We calculated the volume per atom and density of 10 crystals of two elements. The method was HISS+SOC, and the runs were done in the unnamed plane-wave code. The mean atomic mass is not a calculated result. It follows directly from the formula.

```
crystal  structure  volume per atom (Å³)  density (g/cm³)  mean atomic mass (u)
CdO       wurtzite                  16.0            6.668                  64.2
CdF2      fluorite                  13.0            6.391                  50.1
IrO2        rutile                  10.4           11.920                  74.7
Ta3Rh        Pm-3n                  16.8           15.980                 161.4
Ta3Pd        Pm-3n                  17.1           15.741                 162.3
Ta3Pt        Pm-3n                  17.1           17.935                 184.5
HfS2        Pca2_1                  19.6            6.839                  80.9
TaP         I4_1md                  15.4           11.396                 106.0
Ta3Ir        Pm-3n                  16.8           18.162                 183.8
CaF2      fluorite                  13.5            3.206                  26.0
```

- Put the volume per atom next to the mean atomic mass. Where the volume per atom is larger, the mean atomic mass is mostly higher as well.
- HfS2 and Ta3Ir break the pattern. The volume per atom of HfS2 is larger: 19.6 Å³ against 16.8 Å³. But its mean atomic mass is lower: 80.9 u against 183.8 u.
- HfS2 has the largest volume per atom here, 19.6 Å³. IrO2 has the smallest, 10.4 Å³.